A table of crystals of four elements and their mean nearest-neighbour distance and effective electron mass

This table collects 9 crystals of four elements together with their mean nearest-neighbour distance and effective electron mass. The values come from calculations with r2SCAN, run in VASP 6.6.1. Unlike the other columns, the mean atomic mass is not calculated from the crystal structure but from the formula alone.

| crystal | mean nearest-neighbour distance (Å) | mean atomic mass (u) | electron mass (mₑ) |
|---|---|---|---|
| SiGePb2O8 (I-4) | 1.8033 | 53.6 | 0.133 |
| Cs2ScCoBr6 (P-3m1) | 2.8891 | 84.9 | 0.873 |
| ZrAlAgTe4 (I-4) | 2.6772 | 105.2 | 0.635 |
| Al3GaCu4O8 (C2/m) | 1.8778 | 33.3 | 0.629 |
| Sc2AlInN4 (Pmm2) | 2.1752 | 36.0 | 0.562 |
| Sr2MgGe2O7 (P-42_1m) | 1.9029 | 38.1 | 0.423 |
| ZrHfSi2O8 (Immm) | 1.8458 | 37.8 | 0.597 |
| Hg2Pb6Se5S3 (Pm) | 2.7366 | 133.5 | 0.202 |
| GaBPN (P3m1) | 1.7798 | 31.4 | 0.236 |

Crystals with a higher mean atomic mass mostly have a larger mean nearest-neighbour distance as well. SiGePb2O8 and Sc2AlInN4 go against this. With 53.6 u, SiGePb2O8 has the higher mean atomic mass (for Sc2AlInN4 it is 36.0 u), but the mean nearest-neighbour distance of SiGePb2O8, 1.8033 Å, is smaller than that of Sc2AlInN4, 2.1752 Å.